## Calculated mean nearest-neighbour distance, minimum direct gap and ionisation energy of sheets that contain silicon

The table lists the mean nearest-neighbour distance, minimum direct gap and ionisation energy of 8 sheets that contain silicon. The values were calculated with rVV10 in the unnamed plane-wave code.

| crystal | form | mean nearest-neighbour distance (Å) | minimum direct gap (eV) | ionisation energy (eV) |
|---|---|---|---|---|
| SiTe2 | 2 layers | 2.5577 | 1.0 | 5.113 |
| ScSiSe3 | 2 layers | 2.4022 | 1.4 | 6.245 |
| SiS2 | parallel, S over S | 2.3346 | 1.8 | 6.613 |
| SiBiTe3 | single layer | 2.6438 | 1.5 | 5.472 |
| In2SiS3 | 2 layers | 2.4000 | 1.9 | 5.015 |
| SiP | single layer | 2.2894 | 2.0 | 5.922 |
| Al2Si4O11 | 2 layers | 1.6443 | 4.0 | 7.074 |
| SiSbTe3 | single layer | 2.6307 | 1.5 | 5.193 |

Of the crystals in the table, SiBiTe3 has the largest mean nearest-neighbour distance, at 2.6438 Å. Al2Si4O11 has the smallest, at 1.6443 Å. Crystals with a larger minimum direct gap mostly have a smaller mean nearest-neighbour distance. Compare SiBiTe3 and SiTe2. The minimum direct gap is 1.5 eV for SiBiTe3 and 1.0 eV for SiTe2. The mean nearest-neighbour distance is 2.6438 Å for SiBiTe3 and 2.5577 Å for SiTe2. So SiBiTe3 has the larger minimum direct gap but the larger mean nearest-neighbour distance.